Crystals of space group Amm2 that contain oxygen: minimum optical phonon frequency and formation energy

For 13 crystals of space group Amm2 that contain oxygen I calculated the minimum optical phonon frequency and formation energy with SevenNet-l3i5, using SevenNet, and collected the results in the table below.

```
crystal	min. optical phonon at Γ (cm⁻¹)	formation energy (eV/atom)
HfTiSn2O6	-93	-2.3920
KYTi2O6	-89	-2.9914
BaCaNb2O6	-64	-2.7149
Zr2SnPb3O9	-63	-2.0818
SrTi2SnO6	-43	-2.6953
BaSrZr2O6	-36	-3.2129
KNb2BiO6	-26	-2.0640
SrTi2PbO6	35	-2.7250
CaTi2PbSeO5	43	-2.4138
CaZn3O4	45	-1.7307
Hf3NbO8	62	-3.1736
Sr2ZrTiO6	64	-3.1590
MgTiGeO5	109	-2.4143
```

There is no clear trend linking formation energy and minimum optical phonon frequency among the entries here. Compare HfTiSn2O6 and MgTiGeO5. Their formation energy is almost equal, -2.3920 eV/atom and -2.4143 eV/atom, while the minimum optical phonon frequency is -93 cm⁻¹ for HfTiSn2O6 and 109 cm⁻¹ for MgTiGeO5. The minimum optical phonon frequency ranges from -93 cm⁻¹ for HfTiSn2O6 up to 109 cm⁻¹ for MgTiGeO5. If you take the 3 entries that contain tin, their minimum optical phonon frequency averages -66 cm⁻¹. For the others the average is 14 cm⁻¹. The phonon frequencies are listed below. Where a value is negative, it stands for an imaginary frequency, which tells us that the structure is not stable in the form given here.